# Computed minimum direct gap and mean nearest-neighbour distance of crystals of space group Cm that contain selenium

We run r2SCAN+D3(BJ) calculations in VASP on 9 crystals of space group Cm that contain selenium and collect their minimum direct gap and mean nearest-neighbour distance in the table below.

```
crystal	minimum direct gap (eV)	mean nearest-neighbour distance (Å)
Ga4TeSeS2	1.4	2.42
Ga4Se3S	1.6	2.41
In4Se3S	0.9	2.60
Al4Se3S	1.8	2.39
Bi2Te2Se	0.7	2.89
PtSn2Se5S	1.3	2.51
BiSb3Se6	0.3	2.80
WMo3Se7S	1.5	2.49
Zr2TiSe5S	0.5	2.58
```

The minimum direct gap runs from 0.3 eV for BiSb3Se6 up to 1.8 eV for Al4Se3S. If we compare any two crystals, the one with the larger minimum direct gap most often has the smaller mean nearest-neighbour distance.

One exception shows up with In4Se3S and Zr2TiSe5S: In4Se3S has the larger minimum direct gap (0.9 eV against 0.5 eV), and still its mean nearest-neighbour distance is larger, 2.60 Å against 2.58 Å. Al4Se3S 1.8 eV, Ga4Se3S 1.6 eV, In4Se3S 0.9 eV: we swap one element for the next one down its group, and the minimum direct gap goes down at every step. A calculation like this does not settle whether all these crystals can be made. Some of them exist only on paper.